This table covers 9 crystals of space group Pmn2_1 that contain phosphorus. Their transverse speed of sound, formation energy and lattice parameter a were calculated in MACE 0.3.16 at the MACE-MPA-0 level.

| crystal | transverse speed of sound (km/s) | formation energy (eV/atom) | a (Å) |
|---|---|---|---|
| TiNb2MnP2 | 3.61 | -0.8971 | 3.49 |
| OsAsP | 3.59 | -0.3847 | 2.98 |
| VMnP2 | 3.95 | -0.6556 | 3.12 |
| MnCo2WP2 | 3.18 | -0.5463 | 3.59 |
| AlGaPN | 3.38 | -0.4889 | 3.52 |
| HfNb2MnP2 | 2.70 | -0.7569 | 3.53 |
| Al2PCl | 1.87 | -0.6278 | 3.65 |
| Mn2CoNiP2 | 3.58 | -0.6383 | 3.52 |
| In2PCl | 1.99 | -0.4426 | 4.06 |

Crystals with a higher transverse speed of sound tend to have a smaller lattice parameter a. Compare TiNb2MnP2 and OsAsP: TiNb2MnP2 has the higher transverse speed of sound, 3.61 km/s against 3.59 km/s, yet its lattice parameter a of 3.49 Å is larger than the 2.98 Å found for OsAsP. Of all entries, VMnP2 has the highest transverse speed of sound, at 3.95 km/s, and Al2PCl the lowest, at 1.87 km/s.